Calculation results for crystals of space group P-43m that contain carbon, Young's modulus and lattice parameter a

This table holds calculated Young's modulus and lattice parameter a for 10 crystals of space group P-43m that contain carbon. The method was PBEsol, run in GPAW.

<table>
<tr><th>crystal</th><th>Young's modulus (GPa)</th><th>a (Å)</th></tr>
<tr><td>Sn5C3</td><td>98</td><td>5.4230</td></tr>
<tr><td>Ge7C</td><td>125</td><td>5.4133</td></tr>
<tr><td>GeSn4C3</td><td>139</td><td>5.3026</td></tr>
<tr><td>ZrSn3C4</td><td>161</td><td>5.0390</td></tr>
<tr><td>Li4Al3GaC4</td><td>296</td><td>4.9313</td></tr>
<tr><td>Ge5C3</td><td>233</td><td>4.8692</td></tr>
<tr><td>Si4GeC3</td><td>258</td><td>4.6644</td></tr>
<tr><td>Si5C3</td><td>274</td><td>4.6456</td></tr>
<tr><td>Si3SnC4</td><td>353</td><td>4.5267</td></tr>
<tr><td>SiC7</td><td>771</td><td>3.7934</td></tr>
</table>

Sn5C3 has the largest lattice parameter a in the table, at 5.4230 Å. SiC7 has the smallest, at 3.7934 Å. The lattice parameter a tends to fall as the Young's modulus rises. It is mostly smaller where the Young's modulus is higher. Check Li4Al3GaC4 and Si4GeC3 for yourself. Li4Al3GaC4 has the higher Young's modulus (296 GPa, against 258 GPa for Si4GeC3), yet its lattice parameter a (4.9313 Å) is larger than that of Si4GeC3 (4.6644 Å). Going down a group changes one element in Si5C3 4.6456 Å, Ge5C3 4.8692 Å, Sn5C3 5.4230 Å. The lattice parameter a increases at each step. Split the table in two. The 4 crystals that contain silicon average 4.4075 Å in lattice parameter a. The others average 5.1631 Å.